## Computed distance to the site's neighbours and density of states near the Fermi level of point defects in crystals that contain selenium

For 7 point defects in crystals that contain selenium, the table gives the distance to the site's neighbours and density of states near the Fermi level calculated with PBEsol in SIESTA 5.4.2.

| crystal | crystal structure | defect | mean distance to neighbours (Å) | DOS within 0.4 eV of the Fermi level (states/eV per atom) |
|---|---|---|---|---|
| Zn2GaCuSe4 | R3m | 25% Al, +1% biaxial strain in the (0001) plane | 2.486 | 0.31 |
| ZrTeSe | – | 14.3% Y, sheet | 2.917 | 0.18 |
| CuSe2 | Pnnm | 6.25% S | 2.372 | 0.50 |
| VAgSeO | Pmm2 | 25% N | 1.826 | 0.44 |
| TaSn3Se8 | – | Nb-doped, sheet, cell of 24 atoms | 2.625 | 0.33 |
| Cd2SeS | R-3m | 14.3% Br | 2.942 | 0.07 |
| PdTeSe | P3m1 | 16.7% I | 2.731 | 0.48 |

In most cases, the crystals whose distance to the site's neighbours is larger have a lower density of states near the Fermi level. Not every pair follows this. For PdTeSe with 16.7% I, the distance to the site's neighbours is larger than for Zn2GaCuSe4 with 25% Al (2.731 Å against 2.486 Å), but the density of states near the Fermi level is higher (0.48 states/eV per atom against 0.31 states/eV per atom).